Table of elastic constant C44, shear modulus and density, crystals of three elements

Listed: elastic constant C44, shear modulus and density of 18 crystals of three elements. All values were calculated with PET-OMAD-S in UPET.

<table>
<tr><th>crystal</th><th>structure</th><th>C44 (GPa)</th><th>shear modulus (GPa)</th><th>density (g/cm³)</th></tr>
<tr><td>Mg2AsI</td><td>R3m</td><td>5.6</td><td>9.29</td><td>3.337</td></tr>
<tr><td>CaGa2Se4</td><td>I-4</td><td>15.2</td><td>13.73</td><td>4.620</td></tr>
<tr><td>ZnCd3Te4</td><td>P-4m2</td><td>22.0</td><td>15.62</td><td>5.810</td></tr>
<tr><td>Zr3TiH8</td><td>I4/mmm</td><td>24.3</td><td>18.32</td><td>5.380</td></tr>
<tr><td>AlIn3Sb4</td><td>P3m1</td><td>17.7</td><td>20.88</td><td>5.379</td></tr>
<tr><td>BaWO4</td><td>I4_1/a</td><td>26.1</td><td>24.49</td><td>6.446</td></tr>
<tr><td>Si2Ge3Sn</td><td>I-4m2</td><td>36.9</td><td>31.58</td><td>4.637</td></tr>
<tr><td>Pd6SiGe2</td><td>P-6</td><td>72.9</td><td>45.32</td><td>10.338</td></tr>
<tr><td>ZrGeC2</td><td>P3m1</td><td>28.7</td><td>48.66</td><td>5.517</td></tr>
<tr><td>YPtSb</td><td>half-Heusler</td><td>54.8</td><td>52.41</td><td>9.666</td></tr>
<tr><td>VGaC2</td><td>P6_3mc</td><td>53.0</td><td>56.46</td><td>5.065</td></tr>
<tr><td>LuYAl6</td><td>P4/mmm</td><td>61.9</td><td>56.55</td><td>4.776</td></tr>
<tr><td>LaNi2P2</td><td>I4/mmm</td><td>83.5</td><td>67.45</td><td>7.082</td></tr>
<tr><td>RuWSi2</td><td>Heusler</td><td>62.4</td><td>67.52</td><td>10.745</td></tr>
<tr><td>K3W4O12</td><td>Im-3m</td><td>91.4</td><td>127.23</td><td>7.354</td></tr>
<tr><td>Nb4VC5</td><td>R-3m</td><td>182.6</td><td>150.17</td><td>7.583</td></tr>
<tr><td>HfTa3C4</td><td>I4/mmm</td><td>113.2</td><td>159.57</td><td>14.255</td></tr>
<tr><td>HfTa3C4</td><td>Pm-3m</td><td>116.6</td><td>161.17</td><td>14.257</td></tr>
</table>

The highest density in the table is found for HfTa3C4 (Pm-3m) (14.257 g/cm³), the lowest for Mg2AsI (3.337 g/cm³). A higher elastic constant C44 tends to go with a higher density, though not in every case. An exception is LuYAl6: its elastic constant C44 is higher than that of ZnCd3Te4 (61.9 GPa against 22.0 GPa), yet its density is lower (4.776 g/cm³ against 5.810 g/cm³). Similar elastic constant C44, different density: LuYAl6 has 61.9 GPa and 4.776 g/cm³, RuWSi2 has 62.4 GPa and 10.745 g/cm³.